Crystals that contain potassium: calculated density and volume per atom

The density and volume per atom of 8 crystals that contain potassium were calculated with MACE-MPA-0, using MACE, and are collected in the table. Mean atomic masses were determined from the formulas and are not computed results.

| crystal | structure | density (g/cm³) | volume per atom (Å³) | mean atomic mass (u) |
|---|---|---|---|---|
| K2Te | Pnma | 2.8 | 41.24 | 68.60 |
| K2PtC2 | P-3m1 | 4.1 | 24.35 | 59.46 |
| K2TaNbO6 | Amm2 | 5.6 | 13.38 | 44.80 |
| RbKNb2O6 | I4mm | 4.8 | 14.20 | 40.64 |
| RbK2Cr2AgO8 | P-3m1 | 3.4 | 17.57 | 35.97 |
| KCoF3 | cubic perovskite | 3.6 | 14.28 | 31.01 |
| KScCo2O6 | P4/mmm | 4.6 | 10.66 | 29.79 |
| KMgF3 | cubic perovskite | 3.0 | 13.30 | 24.08 |

For the majority of entries, a higher mean atomic mass is accompanied by a larger volume per atom. K2TaNbO6 and RbK2Cr2AgO8 depart from this tendency. K2TaNbO6 has the higher mean atomic mass (44.80 u against 35.97 u), yet its volume per atom (13.38 Å³) is smaller than that of RbK2Cr2AgO8 (17.57 Å³). Averaged over the 4 crystals that contain oxygen, the volume per atom is 13.95 Å³. For the remaining crystals, the mean is 23.29 Å³. With 41.24 Å³, K2Te shows the largest volume per atom of the crystals listed, whereas KScCo2O6 shows the smallest volume per atom, 10.66 Å³.